## Calculated band gaps for crystals of four elements

With WC in FLEUR, the band gaps were calculated for 6 crystals of four elements. The results are listed in the table. A separate method, r2SCAN, was used earlier to relax the structures. The mean atomic mass was not calculated here. It is given by the chemical formula alone.

```
crystal      structure  band gap (eV)  mean atomic mass (u)
Cu2PdPtO4         P2/m            0.0                    62
Ti2Cu5AgMo2       P4mm            0.0                    71
Ba2TiNbO6        Fm-3m            0.0                    51
Zn2Ge2AsP3          C2            1.0                    55
CsSnI2Br          Pmmm            1.5                   117
Ca2ZrHfO6        Fm-3m            3.5                    45
```

Between band gap and mean atomic mass, no clear connection appears in this table.

These results do not establish that all of the crystals can be made. Some exist only on paper.